The density of states near the Fermi level and work function of films with (11-20) faces

The table lists the density of states near the Fermi level and work function of 14 films with (11-20) faces. All values were calculated with PBE in GPAW with local orbitals.

| crystal | crystal structure | film | DOS within 0.2 eV of the Fermi level (states/eV per atom) | work function (eV) |
|---|---|---|---|---|
| ZrWN2(11-20) | P-6m2 | 3.7 Å | 0.514 | 3.13 |
| Nb2C(11-20) | CdI2 type | 4.7 Å | 0.877 | 3.40 |
| TaNbC(11-20) | P3m1 | 6.3 Å | 0.932 | 3.48 |
| In(11-20) | R-3m | 9.0 Å | 0.469 | 3.62 |
| In2Bi3(11-20) | – | 12 Å, In at the surface | 0.566 | 3.70 |
| LiAg2Au3(11-20) | – | 9 Å, Li at the surface | 0.308 | 3.72 |
| HfNbN2(11-20) | P-6m2 | 9.1 Å | 0.502 | 3.93 |
| CdAg2Au3(11-20) | – | 9 Å, Cd at the surface | 0.334 | 4.18 |
| MoSiC2(11-20) | P6_3mc | 7.8 Å | 0.501 | 4.62 |
| Ag2Au3Pd(11-20) | – | 9 Å, Pd at the surface | 0.336 | 4.76 |
| Si2GeC(11-20) | R3m | 5.3 Å | 0.478 | 4.91 |
| FeAuSe2(11-20) | R3m | 4.1 Å | 1.081 | 5.03 |
| ZnGeAsP(11-20) | R3m | 6.0 Å | 0.421 | 5.11 |
| Ru2N(11-20) | R-3m | 4.1 Å | 1.109 | 5.20 |

No clear link between the density of states near the Fermi level and the work function can be seen here. The work function ranges from 3.13 eV for ZrWN2(11-20) to 5.20 eV for Ru2N(11-20).